Crystals that contain titanium: density, mean nearest-neighbour distance and minimum direct gap

This table collects 14 crystals that contain titanium together with their density, mean nearest-neighbour distance and minimum direct gap. The values come from calculations with revTPSS, run in VASP. Unlike the other columns, the mean atomic mass is not calculated from the crystal structure but from the formula alone.

\begin{tabular}{lrrrrr}
\hline
crystal & structure & density (g/cm³) & mean nearest-neighbour distance (Å) & mean atomic mass (u) & minimum direct gap (eV) \\
\hline
Hf3TiO8 & P-43m & 9.21 & 2.002 & 59 & 3.542 \\
ZrTiPb2O6 & P4/mmm & 8.02 & 2.156 & 65 & 1.707 \\
HfTiO4 & R-3m & 7.99 & 2.106 & 48 & 1.894 \\
TiCoSb & half-Heusler & 7.70 & 2.520 & 76 & 1.836 \\
HfTiO4 & Cmmm & 6.94 & 1.998 & 48 & 2.284 \\
BaTiO3 & Amm2 & 6.03 & 2.144 & 47 & 1.998 \\
BaTiO3 & cubic perovskite & 5.98 & 2.174 & 47 & 1.959 \\
SrTiO3 & I4/mcm & 5.03 & 2.109 & 37 & 1.986 \\
SrTiSeO2 & Pmm2 & 4.60 & 2.200 & 49 & 1.328 \\
ZrTi3O8 & Immm & 4.48 & 1.978 & 30 & 2.183 \\
TiO2 & rutile & 4.16 & 1.965 & 27 & 1.901 \\
TiGe & zinc blende & 4.13 & 2.507 & 60 & 0.152 \\
CaTiO3 & cubic perovskite & 3.87 & 2.100 & 27 & 2.429 \\
TiO2 & Pnma & 2.59 & 1.851 & 27 & 3.278 \\
\hline
\end{tabular}

The mean nearest-neighbour distance runs from 1.851 Å for TiO2 (Pnma) up to 2.520 Å for TiCoSb. As a general tendency, the minimum direct gap is smaller where the mean nearest-neighbour distance is larger. The trend is not followed by CaTiO3 and TiO2 (rutile). The mean nearest-neighbour distance of CaTiO3 is larger (2.100 Å, against 1.965 Å for TiO2 (rutile)), while the minimum direct gap of CaTiO3, at 2.429 eV, is larger than the 1.901 eV of TiO2 (rutile). Hf3TiO8 and ZrTi3O8 are close in mean nearest-neighbour distance, 2.002 Å against 1.978 Å, yet they differ clearly in minimum direct gap, 3.542 eV against 2.183 eV.